## Crystals of the ReO3 type: volumes per atom

Below are the volumes per atom of 12 crystals of the ReO3 type. They were calculated with PBE. The program was VASP. Unlike the other columns, the mean atomic mass does not come from the calculations. It is read off the formula.

| crystal | volume per atom (Å³) | mean atomic mass (u) |
|---|---|---|
| Te3O | 28.23 | 100 |
| FeSi3 | 19.98 | 35 |
| Ni3O | 13.15 | 48 |
| Sm3Ta | 45.55 | 158 |
| TiBr3 | 33.75 | 72 |
| AsH3 | 11.91 | 19 |
| Al3W | 30.51 | 66 |
| AsSe3 | 33.08 | 78 |
| Er3H | 30.22 | 126 |
| MoP3 | 25.91 | 47 |
| RuAs3 | 28.12 | 81 |
| Cu3N | 14.06 | 51 |

Sm3Ta has the largest volume per atom in the table, at 45.55 Å³. AsH3 has the smallest, at 11.91 Å³. Crystals with a higher mean atomic mass mostly have a larger volume per atom as well. Te3O and TiBr3 form an exception. Te3O has the higher mean atomic mass of the two, with 100 u against 72 u. Its volume per atom, however, is smaller, with 28.23 Å³ against 33.75 Å³. Volumes from PBE tend to be slightly larger than measured ones. As a result, the densities come out slightly too low.